This table gives calculated values of formation energy, density and maximum zone-centre phonon frequency without LO shift for 8 crystals that contain oxygen. The calculations were done with MACE-MPA-0 in MACE. The mean atomic mass is fixed by the formula alone, so it does not depend on the calculations.

```
crystal,structure,formation energy (eV/atom),mean atomic mass (u),density (g/cm³),"max. phonon at Γ, no LO shift (cm⁻¹)"
InBiO2,P4mm,-1.179,88.95,7.56,373.6
InSnO4,I-4m2,-1.363,49.59,5.43,554.6
Cu4SiGeSn2O12,R3,-1.362,39.22,6.23,648.1
ErTaO4,I-4m2,-3.421,68.70,7.70,682.9
Ba3HfTi2O9,Pmm2,-3.323,55.35,6.59,731.4
SrTi2GeO6,P4/mmm,-2.686,35.20,4.85,733.0
CaHf2PbO6,P4mm,-3.089,70.03,8.12,767.0
Y2MgSnO6,P4/mmm,-2.581,41.68,5.53,862.4
```

There is a tendency here: the higher the density, the higher the mean atomic mass. It does not hold for every pair. Compared with InSnO4, Cu4SiGeSn2O12 has the higher density (6.23 g/cm³ against 5.43 g/cm³), yet its mean atomic mass of 39.22 u is lower than the 49.59 u of InSnO4. Although the atoms in InSnO4 are heavier than those in Cu4SiGeSn2O12, InSnO4 is less dense. This is because each atom has more room, 15.17 Å³ compared with 10.45 Å³, and density is mean atomic mass divided by volume per atom. The 3 crystals that contain tin have a mean density of 5.73 g/cm³, while the rest have a mean of 6.96 g/cm³. The density ranges from 4.85 g/cm³ for SrTi2GeO6 up to 8.12 g/cm³ for CaHf2PbO6.